## Survey of density of states near the Fermi level and substitution energy across point defects in crystals that contain barium

Calculations with HSE06 in the unnamed code provided the density of states near the Fermi level and substitution energy of 8 point defects in crystals that contain barium, which are presented in the following table.

```
crystal,crystal structure,defect,DOS within 0.4 eV of the Fermi level (states/eV per atom),substitution energy (eV)
BaIrGe,P4/nmm,"Si-doped, cell of 48 atoms",0.473,-0.500
BaSi2,P6/mmm,"K-doped, cell of 36 atoms",0.451,1.552
BaMg2Ge2,I4/mmm,"Sn-doped, cell of 25 atoms",0.314,0.913
BaMgAgGe2,I-4m2,"Zn-doped, cell of 45 atoms",0.235,0.601
Ba2MgGa7,P-4m2,"Sn-doped, cell of 40 atoms",0.233,-0.105
BaCu6As2,P4/mmm,"Ge-doped, cell of 36 atoms",0.201,1.104
BaIn9Ir2,P6/mmm,"Zn-doped, cell of 24 atoms",0.178,0.249
BaCu4As2,R-3m,"S-doped, cell of 28 atoms",0.152,-0.153
```

The highest density of states near the Fermi level in the table belongs to Si-doped BaIrGe, with 0.473 states/eV per atom. At the other end of the range lies S-doped BaCu4As2, with 0.152 states/eV per atom. No consistent tendency in the substitution energy can be read from the density of states near the Fermi level for this set of crystals. The defects considered carry no charge. Their energies are stated for atoms exchanged with the pure elements.